A comparison of work function and density of states near the Fermi level among films that contain ruthenium

The table below lists the work function and density of states near the Fermi level of 18 films that contain ruthenium, calculated with PBEsol in GPAW. Before these calculations, all structures were relaxed with a different method, PBE.

\begin{tabular}{lrrrr}
\hline
crystal & crystal structure & film & work function (eV) & DOS within 0.2 eV of the Fermi level (states/eV per atom) \\
\hline
RuRe(10-10) & P-3m1 & 9.5 Å & 4.8 & 0.90 \\
AlRu(110) & CsCl type & 6.4 Å & 4.8 & 1.00 \\
CoRuSi2(110) & P4/mmm & 8.2 Å & 4.8 & 0.42 \\
BaRu2As2(101) & I4/mmm & 11.9 Å & 4.2 & 0.68 \\
Al2CoRu(110) & Heusler & 4.1 Å & 4.8 & 1.64 \\
Ni5Ru3W2(110) & – & 9 Å, W at the surface & 4.8 & 1.32 \\
Cu2Ru(001) & I4/mmm & 5.8 Å & 4.8 & 0.89 \\
Mn2RuSi(110) & F-43m & 4.1 Å & 4.4 & 0.79 \\
ZnRuB4(110) & Pmm2 & 9.8 Å & 4.4 & 0.25 \\
LiGa2Ru(110) & – & 11 Å, Ga at the surface & 4.3 & 0.46 \\
RhRu2(10-11) & CdI2 type & 11.0 Å & 4.7 & 1.32 \\
Li5Ga6Ru5Si4(110) & – & 11 Å, Si at the surface & 4.2 & 0.43 \\
Ru4Si2GePb(100) & – & 10 Å, Pb at the surface & 4.2 & 0.85 \\
PtRu3(10-10) & – & 9 Å, Pt at the surface & 5.5 & 1.37 \\
NiRu(110) & – & 9 Å, Ru at the surface & 5.0 & 1.62 \\
Li5Ga6In4Ru5(110) & – & 11 Å, In at the surface & 4.3 & 0.52 \\
Li5Ga6Ru5Ge4(110) & – & 11 Å, Ge at the surface & 4.3 & 0.54 \\
Pd2Pt2Ru(100) & – & 8 Å, Ru at the surface & 5.1 & 1.61 \\
\hline
\end{tabular}

In this set, a larger work function generally comes with a higher density of states near the Fermi level, although the relation is not strict. CoRuSi2(110) goes against the trend when set beside Ru4Si2GePb(100). Its work function is larger, 4.8 eV against 4.2 eV, while its density of states near the Fermi level is lower, 0.42 states/eV per atom against 0.85 states/eV per atom.

The same kind of exception appears for ZnRuB4(110) and BaRu2As2(101). With 4.4 eV, ZnRuB4(110) has a larger work function than BaRu2As2(101), which has 4.2 eV. Even so, the density of states near the Fermi level of ZnRuB4(110) (0.25 states/eV per atom) is lower than that of BaRu2As2(101) (0.68 states/eV per atom). Al2CoRu(110) has the highest density of states near the Fermi level in the set, at 1.64 states/eV per atom, while the lowest density of states near the Fermi level belongs to ZnRuB4(110), at 0.25 states/eV per atom.